**Crystals with the zinc-blende structure: band gap and elastic constant C44**

The following table gives the band gap and elastic constant C44 for 15 crystals with the zinc-blende structure. The values are results of AM05 calculations run in VASP 6.6.1.

```json
[
  {"crystal": "SiC", "band gap (eV)": 1.2, "C44 (GPa)": 241},
  {"crystal": "AlN", "band gap (eV)": 3.2, "C44 (GPa)": 180},
  {"crystal": "BAs", "band gap (eV)": 1.1, "C44 (GPa)": 150},
  {"crystal": "BSb", "band gap (eV)": 0.7, "C44 (GPa)": 104},
  {"crystal": "BeS", "band gap (eV)": 3.0, "C44 (GPa)": 82},
  {"crystal": "BeSe", "band gap (eV)": 2.5, "C44 (GPa)": 67},
  {"crystal": "ZnO", "band gap (eV)": 0.7, "C44 (GPa)": 66},
  {"crystal": "ZnS", "band gap (eV)": 2.2, "C44 (GPa)": 49},
  {"crystal": "ZnSe", "band gap (eV)": 1.3, "C44 (GPa)": 40},
  {"crystal": "GaSb", "band gap (eV)": 0.0, "C44 (GPa)": 38},
  {"crystal": "GeSn", "band gap (eV)": 0.0, "C44 (GPa)": 38},
  {"crystal": "HgSe", "band gap (eV)": 0.0, "C44 (GPa)": 23},
  {"crystal": "CdSe", "band gap (eV)": 0.6, "C44 (GPa)": 23},
  {"crystal": "HgTe", "band gap (eV)": 0.0, "C44 (GPa)": 21},
  {"crystal": "CdTe", "band gap (eV)": 0.7, "C44 (GPa)": 20}
]
```

The data suggest that elastic constant C44 and band gap are linked, in the sense that a larger band gap is mostly found together with a higher elastic constant C44. Against this tendency, GaSb has a higher elastic constant C44 than CdTe (38 GPa and 20 GPa) but a smaller band gap (0.0 eV and 0.7 eV). Among the entries, SiC has the highest elastic constant C44, at 241 GPa, and CdTe has the lowest elastic constant C44, at 20 GPa.